This table covers 10 films with (010) faces. It gives their density of states near the Fermi level, surface energy and work function, calculated with PBEsol. The program was CP2K 2026.2.

| crystal | crystal structure | film | DOS within 0.2 eV of the Fermi level (states/eV per atom) | surface energy (J/m²) | work function (eV) |
|---|---|---|---|---|---|
| TiTaMo2(010) | Imm2 | 6.7 Å | 1.21 | 2.883 | 4.89 |
| HfNi(010) | Cmcm | 4.9 Å | 0.89 | 1.923 | 3.93 |
| W2Si3Ge(010) | Amm2 | 4.6 Å | 0.73 | 2.291 | 4.83 |
| HfTi3N2(010) | Amm2 | 10.4 Å | 0.73 | 2.423 | 3.55 |
| VW2Si6(010) | Immm | 11.7 Å | 0.60 | 2.718 | 4.47 |
| NiPtSiGe(010) | Pmc2_1 | 5.9 Å | 0.50 | 2.135 | 4.90 |
| NiPtSi2(010) | Pmc2_1 | 11.6 Å | 0.49 | 2.418 | 4.85 |
| NiPdGe2(010) | Pmc2_1 | 12.0 Å | 0.47 | 1.678 | 4.34 |
| HfTi2CN2(010) | Imm2 | 4.3 Å | 0.44 | 1.827 | 2.85 |
| IrWO4(010) | Cmmm | 13.4 Å | 0.35 | 1.039 | 4.92 |

The density of states near the Fermi level ranges from 0.35 states/eV per atom for IrWO4(010) to 1.21 states/eV per atom for TiTaMo2(010). As a rule, the density of states near the Fermi level is higher where the surface energy is higher. The rule is not strict. An exception: VW2Si6(010) has a higher surface energy than HfNi(010) (2.718 J/m² against 1.923 J/m²). Its density of states near the Fermi level is lower all the same (0.60 states/eV per atom against 0.89 states/eV per atom).